For 8 antimony-doped crystals, distance to the site's neighbours, change in volume per atom and substitution energy were calculated with PBE, using Quantum ESPRESSO. The results are collected below.

| crystal | crystal structure | defect | mean distance to neighbours (Å) | change in volume (%) | substitution energy (eV) |
|---|---|---|---|---|---|
| Si3Ge3N8 | P31c | Sb-doped, cell of 28 atoms | 2.0647 | 4.70 | 6.2 |
| Mg2GeSnO6 | R3 | Sb-doped, cell of 40 atoms | 2.1503 | 0.78 | 1.6 |
| Si6GeC | R3 | Sb-doped, cell of 32 atoms | 2.4695 | 1.21 | 1.2 |
| Zn4TeS3 | P-43m | Sb-doped, cell of 32 atoms | 2.5486 | -0.03 | 2.0 |
| Si3Ge | R-3m | Sb-doped, cell of 32 atoms | 2.5814 | 1.10 | 1.0 |
| Ge4Sn | R3m | Sb-doped, cell of 30 atoms | 2.6889 | 0.62 | 0.3 |
| In2Pt | antifluorite | Sb-doped, cell of 24 atoms | 2.7734 | 0.38 | 0.2 |
| BaCd2TeC | P3m1 | Sb-doped, cell of 30 atoms | 3.1998 | -0.46 | 1.3 |

Crystals with larger changes in volume per atom mostly have smaller distances to the site's neighbours. The trend does not always hold. Sb-doped Ge4Sn has a larger change in volume per atom than Sb-doped Zn4TeS3 (0.62 % against -0.03 %), yet its distance to the site's neighbours is larger: 2.6889 Å compared with 2.5486 Å. No crystal in the table exceeds the distance to the site's neighbours of Sb-doped BaCd2TeC, 3.1998 Å, and none falls below that of Sb-doped Si3Ge3N8, 2.0647 Å. Splitting the table by whether the crystals contain germanium gives a mean distance to the site's neighbours of 2.3910 Å for those 5 and 2.8406 Å for the others.

The energies refer to neutral defects and to atoms taken from or returned to the pure elements.